Shown below are 12 films that contain lead with their density of states near the Fermi level and work function. All values were calculated with PBEsol using VASP. Structural relaxation was done beforehand with PBE, a different method from that of the calculations themselves.

| crystal | crystal structure | film | DOS within 0.2 eV of the Fermi level (states/eV per atom) | work function (eV) |
|---|---|---|---|---|
| WPb2(0001) | P6_222 | 10.1 Å | 0.95 | 4.26 |
| GePb2C(11-20) | R3m | 8.2 Å | 0.38 | 3.86 |
| Na2CdPb(110) | F-43m | 5.3 Å | 0.22 | 2.84 |
| RhPb2(101) | I4/mcm | 8.9 Å | 0.61 | 4.07 |
| Pd2PbAs2(100) | P4/nmm | 8.8 Å | 0.55 | 4.67 |
| AuRhPb4(100) | I422 | 14.2 Å | 0.55 | 3.77 |
| CdRh2Pb3(110) | Fmm2 | 10.0 Å | 0.71 | 4.12 |
| PdSn2Pb2(100) | P2/c | 18.1 Å | 0.45 | 3.93 |
| LiBe2GePb(100) | P4/nmm | 7.9 Å | 0.18 | 3.76 |
| Sr2Pb3(100) | P4/mbm | 16.9 Å | 0.59 | 3.13 |
| AuPdSnPb(11-20) | – | 8 Å, Pb at the surface | 0.66 | 4.19 |
| PtRhPb4(110) | Cmme | 10.1 Å | 0.71 | 4.07 |

The largest work function in the table belongs to Pd2PbAs2(100) (4.67 eV), the smallest to Na2CdPb(110) (2.84 eV). Crystals with a larger work function tend to have a higher density of states near the Fermi level as well. One counterexample is Pd2PbAs2(100), whose work function of 4.67 eV is larger than that of PtRhPb4(110) (4.07 eV), although its density of states near the Fermi level, 0.55 states/eV per atom, is lower than the 0.71 states/eV per atom of PtRhPb4(110).